Computed net spin moments per atom of crystals of four elements

The following table summarizes calculated net spin moments per atom for 10 crystals of four elements. The calculations employed PBEsol as implemented in CP2K. The crystal structures were relaxed beforehand with PBE. The mean atomic mass is not a computed quantity but follows directly from the chemical formula.

```
crystal             mean atomic mass (u)  net moment per atom (μB)
TiMn2SnO6 (R3)                        37                     0.000
Sr2HfRuO6 (I4/m)                      55                     0.199
Sr2NiWO6 (I4/m)                       51                     0.200
Cs2VTlF6 (Fm-3m)                      64                     0.200
Li2NbOsO6 (R3)                        39                     0.211
Nb4CrCN4 (R3m)                        49                     0.228
Li4IrRuO6 (C2)                        35                     0.250
Na5MnSO2 (P4/mmm)                     26                     0.445
ZrFe3Mo3Ge6 (Cmm2)                    76                     0.559
MnCu2SnSe4 (I-42m)                    77                     0.597
```

Within this table, no clear relation between the net spin moment per atom and the mean atomic mass is apparent.